Density of states near the Fermi level and Fermi velocity in crystals with the Heusler structure

Using FLEUR MaX-R8.1 and PBE, I worked out the density of states near the Fermi level and Fermi velocity of 10 crystals with the Heusler structure. The results are gathered in the table. Unlike the other values, the mean atomic mass comes straight from the chemical formula.

| crystal | mean atomic mass (u) | DOS within 0.2 eV of the Fermi level (states/eV per atom) | mean Fermi velocity (×10⁵ m/s) |
|---|---|---|---|
| LiAl2Ni | 30 | 0.3 | 9.24 |
| MnNi2Ge | 61 | 0.7 | 4.06 |
| LiInAg2 | 84 | 0.3 | 12.23 |
| MgRh2Sn | 87 | 0.5 | 4.04 |
| Cr2TlCo | 92 | 1.4 | 1.91 |
| CuAg2Sn | 99 | 0.2 | 11.57 |
| CdFe2Hg | 106 | 1.9 | 1.51 |
| MnAlPt2 | 118 | 0.5 | 6.52 |
| TaRu2Sn | 125 | 1.2 | 2.00 |
| ScAuHg2 | 161 | 0.4 | 7.09 |

As a rule of thumb, the Fermi velocity and the density of states near the Fermi level pull in opposite directions here: where the Fermi velocity is higher, the density of states near the Fermi level tends to be lower. The tendency does not hold for MnNi2Ge compared with MgRh2Sn. Although the Fermi velocity of MnNi2Ge is higher (4.06 ×10⁵ m/s against 4.04 ×10⁵ m/s), its density of states near the Fermi level, 0.7 states/eV per atom, is higher than the 0.5 states/eV per atom of MgRh2Sn.